Debye temperature and bulk modulus across crystals that contain oxygen, computed values

For 7 crystals that contain oxygen we computed the Debye temperature and bulk modulus with PET-OMat-S in UPET 0.3.1, and the results are collected in the table.

| crystal | elastic Debye temperature (K) | bulk modulus (GPa) |
|---|---|---|
| SiO2 (Pbcn) | 1162 | 292.13 |
| TaFePb2O6 (C2/m) | 325 | 78.87 |
| Mg3ZnO4 (Pm-3m) | 753 | 150.88 |
| Ca2CoWO6 (Fm-3m) | 488 | 148.57 |
| CdCoO2 (P4/mmm) | 390 | 142.90 |
| VWO5 (Pmma) | 595 | 215.83 |
| MgTi2CoO6 (R3) | 623 | 164.03 |

Most crystals with a higher bulk modulus also show a higher Debye temperature, but this holds as a tendency rather than a rule. An example that breaks the trend is VWO5, which has a higher bulk modulus than Mg3ZnO4 (215.83 GPa and 150.88 GPa) but a Debye temperature that is lower (595 K and 753 K). Sorted from the highest Debye temperature to the lowest Debye temperature, the list starts with SiO2 at 1162 K and ends with TaFePb2O6 at 325 K.